### Results for films that contain chromium: density of states near the Fermi level, work function and maximum atomic spin moment

Below are calculated values for 6 films that contain chromium. The table gives the density of states near the Fermi level, work function and maximum atomic spin moment, computed with LDA in VASP. Before these calculations, the structures had been relaxed with PBE.

| crystal | crystal structure | film | DOS within 0.2 eV of the Fermi level (states/eV per atom) | work function (eV) | max. spin moment of an atom (μB) |
|---|---|---|---|---|---|
| MnCrTe2(11-20) | R3m | 8.9 Å | 0.95 | 5.0 | 4.0 |
| CrFeTe2(010) | Imm2 | 11.4 Å | 0.99 | 4.8 | 3.6 |
| CrSb2(101) | I4/mcm | 10.8 Å | 0.87 | 4.6 | 2.7 |
| TiCrN2(110) | P4/mmm | 8.4 Å | 0.63 | 3.8 | 2.5 |
| Cr2W3N5(11-20) | – | 7 Å, Cr at the surface | 0.57 | 4.4 | 2.2 |
| Cr3Fe2B5(001) | – | 7 Å, Fe at the surface | 0.73 | 5.2 | 1.6 |

The maximum atomic spin moment and the density of states near the Fermi level tend to rise together. A larger maximum atomic spin moment usually comes with a higher density of states near the Fermi level. MnCrTe2(11-20) and CrFeTe2(010) break the tendency. With 4.0 μB, MnCrTe2(11-20) has a larger maximum atomic spin moment than CrFeTe2(010), which has 3.6 μB. Yet the density of states near the Fermi level of MnCrTe2(11-20), 0.95 states/eV per atom, is lower than that of CrFeTe2(010), 0.99 states/eV per atom. The maximum atomic spin moment is largest for MnCrTe2(11-20) (4.0 μB) and smallest for Cr3Fe2B5(001) (1.6 μB).